# Calculated volume per atom and density for crystals of space group P4/mmm that contain nitrogen

Calculations with PBE in the unnamed code were carried out for 9 crystals of space group P4/mmm that contain nitrogen. The table lists the resulting volume per atom and density. The mean atomic mass listed was obtained from the formula of each crystal. It was taken into account that PBE usually overestimates volumes slightly, which makes densities slightly too low.

| crystal | volume per atom (Å³) | mean atomic mass (u) | density (g/cm³) |
|---|---|---|---|
| LaNb2N3 | 17.2 | 61.12 | 5.9 |
| CaZr2N2 | 17.1 | 50.11 | 4.9 |
| AlGa2N2 | 16.6 | 38.89 | 3.9 |
| LuYN2 | 14.2 | 72.97 | 8.6 |
| Y5AlN6 | 14.0 | 46.30 | 5.5 |
| MgSiN | 12.0 | 22.13 | 3.1 |
| Al2BN3 | 11.6 | 17.80 | 2.5 |
| TaZnAl2N4 | 10.6 | 44.54 | 7.0 |
| HfBeC2N | 9.4 | 45.11 | 8.0 |

Crystals with a higher density generally had a higher mean atomic mass as well. The trend did not hold for TaZnAl2N4 compared with CaZr2N2. Although TaZnAl2N4 had the higher density (7.0 g/cm³ versus 4.9 g/cm³), its mean atomic mass (44.54 u) was lower than that of CaZr2N2 (50.11 u).

Volumes per atom were 17.1 Å³ for CaZr2N2 and 10.6 Å³ for TaZnAl2N4. Because density is mean atomic mass divided by volume per atom, this extra room made CaZr2N2 the less dense crystal despite its heavier atoms. The upper end of the density range was 8.6 g/cm³, for LuYN2. The lower end was 2.5 g/cm³, for Al2BN3.